Each row gives one of 16 crystals that contain titanium. The columns hold the volume per atom and density, as calculated with PET-OMat-S in UPET. Some of these crystals exist only on paper. The calculations do not tell which of them can be made.

<table>
<tr><th>crystal</th><th>structure</th><th>volume per atom (Å³)</th><th>density (g/cm³)</th></tr>
<tr><td>TiTaWC3</td><td>C2/m</td><td>10.6</td><td>11.7</td></tr>
<tr><td>ZrTi2WN4</td><td>P2/m</td><td>10.4</td><td>8.5</td></tr>
<tr><td>TiAlRh2</td><td>P4/mmm</td><td>14.4</td><td>8.1</td></tr>
<tr><td>HfTiV2N4</td><td>Pmm2</td><td>9.9</td><td>8.1</td></tr>
<tr><td>Ti2Pb4Sb2O13</td><td>Imm2</td><td>14.0</td><td>7.8</td></tr>
<tr><td>HfTiCd2O6</td><td>R3</td><td>12.3</td><td>7.4</td></tr>
<tr><td>TiMoC2</td><td>R-3m</td><td>10.2</td><td>6.8</td></tr>
<tr><td>BaTi2PbO6</td><td>Amm2</td><td>13.3</td><td>6.7</td></tr>
<tr><td>Hf2TiVO8</td><td>C222</td><td>12.9</td><td>6.3</td></tr>
<tr><td>Ti2InC</td><td>P6_3/mmc</td><td>15.2</td><td>6.1</td></tr>
<tr><td>Ti3Mo</td><td>Fm-3m</td><td>16.4</td><td>6.1</td></tr>
<tr><td>Ti2FeRuO6</td><td>R3</td><td>10.6</td><td>5.5</td></tr>
<tr><td>Ti3CN2</td><td>P2_1/m</td><td>9.8</td><td>5.2</td></tr>
<tr><td>ZrTi2NbSi4</td><td>Pmm2</td><td>16.1</td><td>5.1</td></tr>
<tr><td>Ti8N5</td><td>P-4m2</td><td>11.7</td><td>4.9</td></tr>
<tr><td>Sr4Ti3O10</td><td>I4/mmm</td><td>13.0</td><td>4.9</td></tr>
</table>

The largest volume per atom here is 16.4 Å³, for Ti3Mo. The smallest is 9.8 Å³, for Ti3CN2. The density and the volume per atom show no clear relation in this table. Density in g/cm³ is 1.6605 times the mean atomic mass in u, divided by the volume per atom in Å³. A similar density does not mean a similar volume per atom. TiMoC2 has 6.8 g/cm³ and 10.2 Å³, while BaTi2PbO6 has 6.7 g/cm³ and 13.3 Å³. The mean volume per atom is 10.4 Å³ for the 4 crystals that contain nitrogen. It is 13.2 Å³ for the remaining ones.